# Calculated basal-plane product of resistivity and mean free path and mean nearest-neighbour distance of crystals that contain tin

In the table that follows, 10 crystals that contain tin are listed together with their basal-plane product of resistivity and mean free path and mean nearest-neighbour distance. These values were not measured but calculated, with PBE in VASP. No calculation was needed for the mean atomic mass, which was obtained from the formula of each crystal.

| crystal | structure | mean atomic mass (u) | basal-plane product of resistivity and mean free path (×10⁻¹⁶ Ω m²) | mean nearest-neighbour distance (Å) |
|---|---|---|---|---|
| SnPb | P4/nmm | 163 | 7.73 | 3.4280 |
| InSn3 | I4/mmm | 118 | 8.10 | 3.3509 |
| InSn | P4/nmm | 117 | 8.73 | 3.2711 |
| In3Sn | I4/mmm | 116 | 8.86 | 3.3924 |
| InAuPd3Sn | P3m1 | 125 | 9.12 | 2.7508 |
| SnAs | I4mm | 97 | 9.50 | 2.7373 |
| Ni3AuSn2 | P-3m1 | 102 | 9.67 | 2.6256 |
| SnSb | I4mm | 120 | 9.80 | 2.9243 |
| CuAuSnSb | P3m1 | 125 | 9.95 | 2.7297 |
| AuPd3SnBi | P3m1 | 141 | 10.18 | 2.8098 |

The mean nearest-neighbour distance and the basal-plane product of resistivity and mean free path largely ran against each other: a larger mean nearest-neighbour distance usually came with a smaller basal-plane product of resistivity and mean free path. This did not hold for AuPd3SnBi and Ni3AuSn2. The mean nearest-neighbour distance of AuPd3SnBi was larger (2.8098 Å against 2.6256 Å), while its basal-plane product of resistivity and mean free path was larger (10.18 ×10⁻¹⁶ Ω m² against 9.67 ×10⁻¹⁶ Ω m²).